**Computed elastic constant C33, elastic constant C13 and density of states near the Fermi level for crystals of three elements**

The table below collects the elastic constant C33, elastic constant C13 and density of states near the Fermi level for 10 crystals of three elements, computed with WC in SIESTA. Keep in mind that the mean atomic mass is not an output of the calculations, because the formula fixes it.

| crystal | mean atomic mass (u) | C33 (GPa) | C13 (GPa) | DOS within 0.2 eV of the Fermi level (states/eV per atom) |
|---|---|---|---|---|
| ScNbB4 (P6/mmm) | 30.18 | 440.95 | 112 | 0.157 |
| Ta2Al3Co (R-3m) | 83.63 | 355.85 | 113 | 0.792 |
| Al2NiRu (P4/mmm) | 53.43 | 340.06 | 133 | 0.358 |
| CuPtSn2 (P-3m1) | 124.01 | 185.91 | 86 | 0.370 |
| Cd3BN3 (P4/mmm) | 55.72 | 181.89 | 76 | 0.083 |
| CaFeO2 (P4/mmm) | 31.98 | 171.95 | 51 | 0.421 |
| CaCdO2 (P4/mmm) | 46.12 | 159.50 | 3 | 0.091 |
| KTiS2 (P-3m1) | 37.77 | 147.29 | 39 | 0.664 |
| GePb2C (R3m) | 124.76 | 96.95 | 36 | 0.261 |
| BaTiTe3 (P6_3/mmc) | 113.60 | 74.69 | 26 | 0.485 |

There's a trend here: go to a higher elastic constant C13 and the elastic constant C33 tends to be higher too. Not every pair fits. With 133 GPa, Al2NiRu has a higher elastic constant C13 than ScNbB4 (112 GPa), and still its elastic constant C33 of 340.06 GPa is lower than that of ScNbB4, 440.95 GPa. Look also at GePb2C and CaCdO2. With 36 GPa against 3 GPa, GePb2C has the higher elastic constant C13, but its elastic constant C33 of 96.95 GPa is lower than the 159.50 GPa of CaCdO2, so this pair breaks the tendency as well.